Using VASP at the HSE06 level, we obtained the maximum atomic spin moment and minimum direct gap of 6 crystals of space group R-3c, as listed below. All calculations were performed on structures relaxed beforehand with r2SCAN. Mean atomic masses were taken from the formulas and are not results of the calculations.

```
crystal,max. spin moment of an atom (μB),mean atomic mass (u),minimum direct gap (eV)
LaCrO3,2.79,47.78,4.5
Cr2O3,2.84,30.40,4.6
LaCrS3,3.00,57.42,1.4
LaCrSe3,3.16,85.56,0.8
FeBO3,4.25,22.93,3.5
MnCO3,4.61,22.99,5.5
```

- Among the crystals listed, the largest minimum direct gap is found for MnCO3, at 5.5 eV, while LaCrSe3 has the smallest, at 0.8 eV.
- Crystals with a larger minimum direct gap tend to have a lower mean atomic mass.
- One departure from this trend involves Cr2O3 and FeBO3: although the minimum direct gap of Cr2O3 is larger (4.6 eV versus 3.5 eV), its mean atomic mass, 30.40 u, is higher than that of FeBO3, 22.93 u.
- Separating the 3 crystals that contain lanthanum from the rest gives mean minimum direct gaps of 2.2 eV and 4.5 eV, respectively.